## Values of work function and density of states near the Fermi level in a set of sheets that contain titanium

For 6 sheets that contain titanium, the work function and density of states near the Fermi level were calculated with LDA using CP2K 2026.2, and the results are collected below. All calculations used structures relaxed beforehand with PBE+D3(BJ).

| crystal | form | work function (eV) | DOS within 0.2 eV of the Fermi level (states/eV per atom) |
|---|---|---|---|
| TiSnSe3S | 2 layers | 5.91 | 0.2 |
| TiSe2 | 2 layers | 5.51 | 0.3 |
| TiClO | single layer | 5.46 | 0.5 |
| TiBr3 | single layer | 5.29 | 0.8 |
| TiTe2 | 2 layers | 5.09 | 0.5 |
| Ti5AlI2 | single layer | 3.91 | 1.0 |

TiSnSe3S has the largest work function (5.91 eV) and Ti5AlI2 the smallest work function (3.91 eV). The work function is usually smaller where the density of states near the Fermi level is higher. Exceptions exist. One is TiBr3, whose density of states near the Fermi level of 0.8 states/eV per atom is higher than the 0.5 states/eV per atom of TiTe2, while its work function of 5.29 eV is larger than the 5.09 eV of TiTe2.